For 10 crystals of space group Cmcm that contain gold, the volume per atom and density were calculated with PBE, using SIESTA 5.4.2, and are summarised in the table. The mean atomic mass follows directly from the formula of each crystal and is not a calculated result.

| crystal | volume per atom (Å³) | density (g/cm³) | mean atomic mass (u) |
|---|---|---|---|
| CsAuSe | 38.2 | 5.92 | 136.28 |
| K2AuAs | 30.5 | 4.77 | 87.52 |
| LaAu | 27.5 | 10.14 | 167.94 |
| Sr2AuC | 25.8 | 6.19 | 96.06 |
| Na2AuP | 22.1 | 5.14 | 68.48 |
| Au2PbP2 | 21.6 | 10.18 | 132.62 |
| CuAgAu2Sn2 | 20.1 | 11.08 | 133.80 |
| NiAgAu2Sn2 | 19.8 | 11.15 | 132.99 |
| Au | 18.3 | 17.89 | 196.97 |
| InCuAu | 17.7 | 11.73 | 125.11 |

- Values of the volume per atom range from 17.7 Å³ for InCuAu to 38.2 Å³ for CsAuSe.
- Crystals with a larger volume per atom tend to have a lower density, though not without exceptions.
- The tendency does not hold for LaAu compared with Na2AuP. With volume per atom values of 27.5 Å³ and 22.1 Å³, their densities are 10.14 g/cm³ and 5.14 g/cm³, so the density of LaAu is higher.
- The higher density of LaAu compared with Na2AuP is explained by a higher mean atomic mass, 167.94 u against 68.48 u. The larger volume per atom of LaAu is outweighed by this, as density is mean atomic mass over volume per atom.

Volumes calculated with PBE are usually slightly larger than measured ones. The densities are therefore slightly too low.